**Work function and density of states near the Fermi level of films with (100) faces**

The table lists 12 films with (100) faces with their work function and density of states near the Fermi level. Every value comes from my PBEsol calculations in VASP.

```
crystal	crystal structure	film	work function (eV)	DOS within 0.2 eV of the Fermi level (states/eV per atom)
TiVSi2Ge2(100)	C2	8.3 Å	4.3	0.650
Ta3Ga2(100)	P4/mbm	3.4 Å	4.5	0.995
Al3InAs4(100)	I4/mmm	10.7 Å	4.7	0.483
Rb2AgPdF6(100)	I4/mmm	12.2 Å	5.4	0.332
CaVO3(100)	–	8 Å, O at the surface	3.8	0.291
Co4Pd3(100)	C2/m	5.2 Å	4.8	1.264
BaNi2As2(100)	I4/mmm	12.2 Å	3.7	0.666
NiCu2Sn(100)	Pmn2_1	4.3 Å	4.6	0.608
ZrHf5N6(100)	C2/m	20.3 Å	2.4	0.314
NbWMo(100)	Fmm2	6.3 Å	4.0	1.396
TaNbC2(100)	C2/m	6.3 Å	4.2	0.427
Hf2SiC(100)	Imm2	9.3 Å	3.9	0.718
```

Of all the crystals here, NbWMo(100) has the highest density of states near the Fermi level, 1.396 states/eV per atom, and CaVO3(100) the lowest density of states near the Fermi level, 0.291 states/eV per atom. There is no pattern I can make out linking work function to density of states near the Fermi level for these crystals.